### Crystals that contain oxygen: band gap, density and mean nearest-neighbour distance

Given: the band gap, density and mean nearest-neighbour distance of 8 crystals that contain oxygen, as calculated with PBEsol in VASP.

```json
[
  {"crystal": "MoSO4 (Cmmm)", "band gap (eV)": 0.00, "density (g/cm³)": 5.05, "mean nearest-neighbour distance (Å)": 1.895},
  {"crystal": "MgAl4CoO8 (F-43m)", "band gap (eV)": 0.84, "density (g/cm³)": 3.99, "mean nearest-neighbour distance (Å)": 1.921},
  {"crystal": "CuAgO4 (Imma)", "band gap (eV)": 0.00, "density (g/cm³)": 5.12, "mean nearest-neighbour distance (Å)": 1.929},
  {"crystal": "ZrTiO4 (P2_12_12)", "band gap (eV)": 2.75, "density (g/cm³)": 4.98, "mean nearest-neighbour distance (Å)": 1.955},
  {"crystal": "LuSc2AlO6 (P-6m2)", "band gap (eV)": 3.45, "density (g/cm³)": 5.41, "mean nearest-neighbour distance (Å)": 2.007},
  {"crystal": "BaAlInO4 (R3m)", "band gap (eV)": 1.65, "density (g/cm³)": 5.76, "mean nearest-neighbour distance (Å)": 2.048},
  {"crystal": "BaPd3O4 (Cmmm)", "band gap (eV)": 0.00, "density (g/cm³)": 6.88, "mean nearest-neighbour distance (Å)": 2.117},
  {"crystal": "Ce4Se3O4 (Amm2)", "band gap (eV)": 0.00, "density (g/cm³)": 7.09, "mean nearest-neighbour distance (Å)": 2.455}
]
```

Crystals with a higher density mostly have a larger mean nearest-neighbour distance. MoSO4 and MgAl4CoO8 go against it. Although the density of MoSO4 (5.05 g/cm³) is higher than that of MgAl4CoO8 (3.99 g/cm³), its mean nearest-neighbour distance (1.895 Å) is smaller than the 1.921 Å of MgAl4CoO8. At 7.09 g/cm³, the density of Ce4Se3O4 is the highest. At 3.99 g/cm³, that of MgAl4CoO8 is the lowest.